## Volume per atom and density of states near the Fermi level across crystals of space group Pm

For 14 crystals of space group Pm the volume per atom and density of states near the Fermi level were computed with PBE, using VASP 6.6.1, and the results are listed below.

| crystal | volume per atom (Å³) | DOS within 0.2 eV of the Fermi level (states/eV per atom) |
|---|---|---|
| FeCo3B4 | 7.791 | 0.498 |
| Co5Cu2Ag | 12.068 | 1.020 |
| NiPtRu2Si4 | 13.686 | 0.269 |
| Ni3RuSiGe3 | 13.735 | 0.293 |
| CoPt2IrSi4 | 14.229 | 0.194 |
| Nb2Ni2Si3Ge | 14.455 | 0.458 |
| PdPtGe | 15.603 | 0.239 |
| NiPtIr2Ge4 | 15.670 | 0.196 |
| ZrTi2NbSi4 | 15.738 | 0.468 |
| PdPtSiGe | 15.979 | 0.263 |
| HfPt3Si4 | 16.301 | 0.491 |
| Si3Ge2PbC2 | 17.513 | 0.297 |
| Ag3Au2PdSn2 | 18.849 | 0.300 |
| In3CoAg2Sn2 | 22.366 | 0.550 |

- Of all the entries, Co5Cu2Ag comes out with the highest density of states near the Fermi level (1.020 states/eV per atom) and CoPt2IrSi4 with the lowest (0.194 states/eV per atom).
- For these crystals, knowing the volume per atom does not help much in guessing the density of states near the Fermi level.
- Splitting the table helps here: the 3 crystals that contain silver average 0.623 states/eV per atom in density of states near the Fermi level, the others 0.333 states/eV per atom.